## Germanium-doped crystals that contain oxygen, calculated distance to the site's neighbours, substitution energy and change in volume per atom

The table lists distance to the site's neighbours, substitution energy and change in volume per atom for 14 germanium-doped crystals that contain oxygen. All values were calculated at the PBE level with VASP 6.6.1.

| crystal | crystal structure | defect | mean distance to neighbours (Å) | substitution energy (eV) | change in volume (%) |
|---|---|---|---|---|---|
| Ba2SnO4 | I4/mmm | Ge-doped, cell of 35 atoms | 1.98 | 0.29 | -1.986 |
| In2O3 | R-3c | Ge-doped, cell of 30 atoms | 2.01 | 0.78 | -1.188 |
| GaFe3O6 | R3 | Ge-doped, cell of 40 atoms | 1.95 | 0.54 | 0.033 |
| HfSiSn2O8 | C2/m | Ge-doped, cell of 36 atoms | 1.95 | 0.13 | -2.074 |
| ScAlMgO4 | R3m | Ge-doped, +0.5% biaxial strain in the (0001) plane, cell of 28 atoms | 1.99 | 5.40 | 1.410 |
| KBe2BO3F2 | R32 | Ge-doped, cell of 36 atoms | 1.78 | 4.59 | 3.344 |
| RuBiO3 | R3c | Ge-doped, cell of 30 atoms | 2.26 | 0.32 | -0.037 |
| NaMgBO3 | C2/c | Ge-doped, cell of 36 atoms | 1.77 | 4.62 | 5.312 |
| LaAlO3 | I4/mcm | Ge-doped, cell of 40 atoms | 1.91 | 6.24 | 0.761 |
| MgAlGaO4 | R3m | Ge-doped, cell of 28 atoms | 2.19 | 4.20 | 2.264 |
| AlBO3 | R-3c | Ge-doped, cell of 40 atoms | 1.80 | 5.85 | 3.595 |
| GaInO3 | P6_3/mmc | Ge-doped, cell of 30 atoms | 1.90 | 1.42 | 1.095 |
| InCuO2 | R-3m | Ge-doped, cell of 28 atoms | 1.98 | 0.74 | -2.033 |
| TiO2 | P4_2/mnm | Ge-doped, cell of 24 atoms | 1.93 | 4.49 | -0.953 |

In this table, change in volume per atom and substitution energy tend to rise together. The tendency does not hold for Ge-doped KBe2BO3F2 compared with Ge-doped LaAlO3. Ge-doped KBe2BO3F2 has the larger change in volume per atom, 3.344 % against 0.761 %. Its substitution energy of 4.59 eV is still lower than the 6.24 eV of Ge-doped LaAlO3. Ge-doped LaAlO3 has the highest substitution energy here (6.24 eV). Ge-doped HfSiSn2O8 has the lowest (0.13 eV).

Defect energies are given for atoms exchanged with the pure elements. The defects themselves are neutral.